# Calculated Debye temperature, elastic constant C12, density and estimated Vickers hardness for crystals of space group P-4m2

Here we look at 6 crystals of space group P-4m2. For each one the table gives Debye temperature, elastic constant C12, density and estimated Vickers hardness, calculated with MACE-MPA-0 using MACE.

```
crystal  elastic Debye temperature (K)  C12 (GPa)  density (g/cm³)  estimated Vickers hardness (GPa)
InBP2                           293.49         32             4.33                               3.4
GaInAs2                         242.38         23             5.20                               3.7
AlInSbP                         265.36         29             4.41                               3.9
AlIn5P6                         304.73         34             4.26                               4.7
GaAlAs2                         325.13         32             4.35                               5.2
GaInP2                          335.06         38             4.31                               5.5
```

For most crystals here, the density and the elastic constant C12 change in opposite directions. A higher density usually comes with a lower elastic constant C12. Not every pair fits. Compare GaInP2 (density 4.31 g/cm³, elastic constant C12 38 GPa) with AlIn5P6 (density 4.26 g/cm³, elastic constant C12 34 GPa). The density is higher for GaInP2, and yet the elastic constant C12 is higher. GaInAs2 has the highest density in the table, 5.20 g/cm³. At the other end, AlIn5P6 has the lowest density, 4.26 g/cm³.